**Table of mean nearest-neighbour distance and Young's modulus: crystals that contain calcium**

The following table holds 9 crystals that contain calcium together with their mean nearest-neighbour distance and Young's modulus, all calculated by me with PBEsol in the unnamed code.

```
crystal             mean nearest-neighbour distance (Å)  Young's modulus (GPa)
Ca2Nb2O7 (C2/m)                                    1.93                     81
Ca2SiGeO6 (Fm-3m)                                  1.95                    347
Ca3Ag3AsP2 (P-62c)                                 2.73                    114
CaMgCdO3 (C2/m)                                    2.13                     91
SrCa2F6 (P-3m1)                                    2.35                     98
CaSeO4 (Cmcm)                                      1.77                     71
SrCaSn2O6 (P4/mmm)                                 2.18                    225
CaLi2 (P6_3/mmc)                                   3.23                     22
SrCaAu4O8 (I-4)                                    2.07                    123
```

In this table CaLi2 has the largest mean nearest-neighbour distance, 3.23 Å, and CaSeO4 the smallest, 1.77 Å. The mean nearest-neighbour distance and the Young's modulus do not appear to be related in any clear way here. Nearly the same mean nearest-neighbour distance does not mean the same Young's modulus here: Ca2Nb2O7 has 1.93 Å and 81 GPa, Ca2SiGeO6 has 1.95 Å and 347 GPa.

I cannot tell from these calculations whether every crystal here can actually be made. Some of them are known only on paper.